# A table of formation energy and effective electron mass for crystals that contain hafnium

We report the formation energy and effective electron mass of 6 crystals that contain hafnium, calculated at the rev-vdW-DF2 level with VASP.

```
crystal     structure  formation energy (eV/atom)  electron mass (mₑ)
HfCdCl6          R-3m                       −1.62                 1.3
HfTiS4           P3m1                       −1.57                 1.0
HfSn2SeS5        P3m1                       −0.88                 0.5
HfSnS4          P-3m1                       −1.12                 0.4
HfSe2       CdI2 type                       −1.35                 0.4
ZrHf2Pb3O9       P4mm                       −2.75                 0.3
```

The effective electron mass is largest for HfCdCl6 (1.3 mₑ) and smallest for ZrHf2Pb3O9 (0.3 mₑ). The effective electron mass does not follow the formation energy in any obvious way here.